### Summary of computed formation energy, mean nearest-neighbour distance and density for crystals of space group Pmm2

Calculations with PBE+D3(BJ), carried out in VASP, gave the formation energy, mean nearest-neighbour distance and density of 9 crystals of space group Pmm2 shown in the table.

\begin{tabular}{lrrr}
\hline
crystal & formation energy (eV/atom) & mean nearest-neighbour distance (Å) & density (g/cm³) \\
\hline
MgGeI2O2 & -1.4011 & 2.270 & 5.1 \\
ZrNbGe2O8 & -2.1768 & 1.949 & 5.9 \\
Ta2VMoS8 & -1.0557 & 2.411 & 5.9 \\
CdGeI2O2 & -0.9085 & 2.300 & 5.9 \\
Ta2WMoS8 & -1.0575 & 2.433 & 6.9 \\
ReMoSeS3 & -0.6267 & 2.413 & 7.2 \\
AlBiO3 & -1.8983 & 2.002 & 7.7 \\
TaWMo2Se8 & -0.6715 & 2.541 & 8.2 \\
GaIn5Bi5As & 0.0104 & 3.025 & 8.7 \\
\hline
\end{tabular}

With 0.0104 eV/atom, GaIn5Bi5As showed the highest formation energy of all entries. At the other end, the formation energy of ZrNbGe2O8 was -2.1768 eV/atom. In most cases, a larger mean nearest-neighbour distance was accompanied by a higher formation energy. Compared with CdGeI2O2, Ta2WMoS8 had a larger mean nearest-neighbour distance (2.433 Å against 2.300 Å) but a lower formation energy (-1.0575 eV/atom against -0.9085 eV/atom), contrary to the trend. The 4 crystals that contain oxygen had a mean formation energy of -1.5962 eV/atom, compared with -0.6802 eV/atom for the remainder.